### Calculated formation energy, net spin moment per atom and volume per atom for crystals of space group P4_1

The table summarizes the formation energy, net spin moment per atom and volume per atom computed for 6 crystals of space group P4_1, using the PBE+U method as implemented in VASP 6.6.1. Unlike the other quantities, the mean atomic mass is fixed by the chemical formula and requires no calculation.

| crystal | mean atomic mass (u) | formation energy (eV/atom) | net moment per atom (μB) | volume per atom (Å³) |
|---|---|---|---|---|
| Li2FeOF3 | 20 | -2.70 | 0.0 | 10.75 |
| Li2VOF3 | 20 | -3.01 | 0.3 | 10.92 |
| HfCo2O4 | 51 | -2.43 | 0.0 | 11.92 |
| ZrCo2O4 | 39 | -2.37 | 0.0 | 12.05 |
| GdRhC2 | 71 | -0.28 | 1.8 | 14.16 |
| EuRhBC | 69 | -0.12 | 1.7 | 15.80 |

The upper end of the formation energy range is occupied by EuRhBC (-0.12 eV/atom) and the lower end by Li2VOF3 (-3.01 eV/atom). A broad positive correlation between formation energy and volume per atom is observed, with a higher formation energy mostly going together with a larger volume per atom. One counterexample is found in Li2FeOF3, whose formation energy is higher than that of Li2VOF3 (-2.70 eV/atom against -3.01 eV/atom) while its volume per atom is smaller (10.75 Å³ against 10.92 Å³).